Table of defect formation energy and gap between filled and empty levels for zirconium vacancies in crystals that contain oxygen

All 9 zirconium vacancies in crystals that contain oxygen in the table were run through the unnamed code with PBEsol to obtain their defect formation energy and gap between filled and empty levels.

| crystal | crystal structure | defect | defect formation energy (eV) | gap between filled and empty levels (eV) |
|---|---|---|---|---|
| Zr3GeO8 | I-42m | Zr vacancy (8-fold site), cell of 47 atoms | 17.3 | 0.000 |
| Ba4Zr3SnO12 | P4/mmm | Zr vacancy (site 1 of 2), cell of 39 atoms | 16.7 | 0.000 |
| Zr2HfTiO8 | C222 | Zr vacancy, cell of 35 atoms | 17.1 | 0.051 |
| ZrTi3O8 | Pmm2 | Zr vacancy, cell of 47 atoms | 13.3 | 1.965 |
| ZrHfO4 | P-42_1m | Zr vacancy, cell of 23 atoms | 16.9 | 0.033 |
| Sr2ZrTiO6 | I4/m | Zr vacancy, cell of 39 atoms | 15.9 | 0.000 |
| ZrO2 | Pca2_1 | Zr vacancy, cell of 23 atoms | 5.7 | 0.000 |
| Y2Zr2O7 | Fd-3m | Zr vacancy, cell of 43 atoms | 16.0 | 0.000 |
| ZrHf2TiO8 | P-42m | Zr vacancy, cell of 47 atoms | 16.5 | 0.000 |

Looking down the defect formation energy column, the values run from 5.7 eV for the Zr vacancy in ZrO2 to 17.3 eV for the Zr vacancy in Zr3GeO8. No clear relation between defect formation energy and gap between filled and empty levels shows up in this table.

For the defect energies, atoms are exchanged with the pure elements and the defects are neutral.